Table of films that contain cadmium with surface energy and mean nearest-neighbour distance

Here we collect surface energy and mean nearest-neighbour distance of 9 films that contain cadmium, each value calculated with PET-OMAD-S using UPET.

```
crystal          crystal structure    film  surface energy (J/m²)  mean nearest-neighbour distance (Å)
HgCdTe2(11-20)                 R3m   9.4 Å                  0.201                               2.7654
CaCdS2O8(010)                 Amm2   6.9 Å                  0.228                               1.6172
Cd4SeS3(11-20)                P3m1   4.2 Å                  0.321                               2.4646
Zn2CdSe3(11-20)               P3m1   8.1 Å                  0.330                               2.4304
CdSn3Se4(10-10)               R-3m   6.0 Å                  0.373                               2.6742
Cd5SeS4(11-20)                 R3m   8.5 Å                  0.388                               2.4820
Cd2SeS(10-10)               P6_3mc  11.0 Å                  0.419                               2.5035
GaCdSbSe(11-20)                R3m   6.5 Å                  0.421                               2.5270
CdGeAsP(11-20)                 R3m   6.2 Å                  0.525                               2.3587
```

The surface energy does not follow the mean nearest-neighbour distance in any clear way here. The mean nearest-neighbour distance spans from 1.6172 Å for CaCdS2O8(010) to 2.7654 Å for HgCdTe2(11-20).